This exercise uses 6 crystals that contain silicon. Their longitudinal speed of sound, minimum optical phonon frequency and density come from calculations with MACE-MPA-0 in MACE 0.3.16.

```
crystal            longitudinal speed of sound (km/s)  min. optical phonon at Γ (cm⁻¹)  density (g/cm³)
SiGeO4 (F-43m)                                   8.81                          -120.49             2.38
Ti3MoSi2 (Fmm2)                                  7.55                           104.63             5.45
Co3Pd2Si10 (C2/m)                                6.78                            50.54             5.23
Zn4SiGeO8 (I-4)                                  6.11                            92.81             4.75
NiPd4Pt3Si8 (Pm)                                 5.17                            54.69             9.18
PtIrSi2 (P2_1/m)                                 5.16                            54.13            12.38
```

- The longitudinal speed of sound ranges from 5.16 km/s for PtIrSi2 to 8.81 km/s for SiGeO4.
- Crystals with a higher density mostly have a lower longitudinal speed of sound.
- Ti3MoSi2 has a higher density than Zn4SiGeO8 (5.45 g/cm³ against 4.75 g/cm³). Yet its longitudinal speed of sound is higher: 7.55 km/s against 6.11 km/s.

A minus sign in the frequency column marks an imaginary frequency. The table contains at least one such entry. This tells us that the structure is not stable in this form.